The formation energy, Poisson's ratio, lattice parameter c and longitudinal speed of sound given below were computed for 9 crystals of space group Pmn2_1 that contain nitrogen at the MACE-MPA-0 level, with MACE used for all runs.

| crystal | formation energy (eV/atom) | Poisson's ratio | c (Å) | longitudinal speed of sound (km/s) |
|---|---|---|---|---|
| ZrVN | -0.990 | 0.347 | 4.9420 | 6.347 |
| ScInN2 | -0.800 | 0.340 | 5.0028 | 5.955 |
| ZrRuN | -0.644 | 0.372 | 5.0107 | 5.207 |
| HfTiN | -1.282 | 0.285 | 5.0603 | 5.781 |
| ZrHfN | -1.284 | 0.289 | 5.2452 | 5.403 |
| HfTaN | -1.106 | 0.311 | 5.4342 | 4.960 |
| Al2PN | -0.838 | 0.311 | 5.5432 | 8.088 |
| AlGaPN | -0.489 | 0.287 | 5.7416 | 6.184 |
| Ga2PN | -0.229 | 0.265 | 5.8054 | 4.860 |

Lattice parameter c and Poisson's ratio run roughly against each other: the crystals with a larger lattice parameter c mostly have a lower Poisson's ratio. Exceptions exist, such as Al2PN compared with HfTiN. The lattice parameter c of Al2PN (5.5432 Å) is larger than that of HfTiN (5.0603 Å), but its Poisson's ratio (0.311) is higher than 0.285.

The 3 crystals that contain phosphorus have a mean Poisson's ratio of 0.288. For the remaining crystals it is 0.324. In terms of Poisson's ratio, ZrRuN comes out on top with 0.372, and Ga2PN at the bottom with 0.265.